Table of defect formation energy and outward shift of the neighbours for point defects in crystals that contain silicon

Calculations with MACE-MPA-0 in MACE 0.3.16 gave the defect formation energy and outward shift of the neighbours of 15 point defects in crystals that contain silicon, which are collected in the table below.

| crystal | crystal structure | defect | defect formation energy (eV) | mean outward shift of neighbours (Å) |
|---|---|---|---|---|
| TaSi4C5 | R3m | Si-on-C antisite (site 5 of 5), cell of 40 atoms | 3.136 | 0.29 |
| Nb2WSi3C6 | P3m1 | Si vacancy (site 1 of 3), cell of 47 atoms | 5.356 | 0.14 |
| NiCuSi | half-Heusler | Cu-on-Ni antisite, cell of 24 atoms | 0.629 | 0.05 |
| ZrSiS | Cmme | Si vacancy, +1.6% biaxial strain in the (110) plane, cell of 23 atoms | 1.889 | 0.01 |
| Ti2NiPtSi2 | Pmc2_1 | Ti vacancy (next to 4 Ni, 2 Pt, 5 Si and 4 Ti), cell of 23 atoms | 2.915 | -0.03 |
| ZrPtSi2 | Pmn2_1 | Si vacancy (next to 4 Pt, 3 Si and 3 Zr), cell of 31 atoms | 0.044 | -0.03 |
| W3MoSi8 | P2/m | W vacancy (site 2 of 2), cell of 23 atoms | 2.982 | -0.04 |
| TiSi4C5 | Cm | C vacancy (site 4 of 5), cell of 29 atoms | 1.255 | -0.04 |
| Mg14SiBi | Amm2 | Mg vacancy (site 5 of 7), cell of 31 atoms | 0.547 | -0.04 |
| GeSiC2 | P3m1 | C vacancy (next to 4 Ge), −1% biaxial strain in the (0001) plane, cell of 31 atoms | 1.092 | -0.10 |
| VSiC2 | P6_3mc | C vacancy (next to 3 Si and 1 V), cell of 31 atoms | 1.372 | -0.12 |
| ScInSi2O7 | C2 | O vacancy (site 4 of 4), cell of 32 atoms | 5.663 | -0.17 |
| SiGe3 | P-6m2 | Ge vacancy (next to 1 Ge and 3 Si), cell of 31 atoms | 2.706 | -0.21 |
| Si3Ge5 | P3m1 | Ge vacancy (site 5 of 5), cell of 31 atoms | 2.622 | -0.22 |
| Si6SnPb | R3m | Pb vacancy, cell of 31 atoms | 0.410 | -0.58 |

Of the crystals in the table, the Si-on-C antisite in TaSi4C5 had the largest outward shift of the neighbours, at 0.29 Å, and the Pb vacancy in Si6SnPb the smallest, at -0.58 Å. Across these crystals, the outward shift of the neighbours varied without any evident pattern with respect to the defect formation energy.

Defect energies were computed for neutral defects, with atoms exchanged against the pure elements.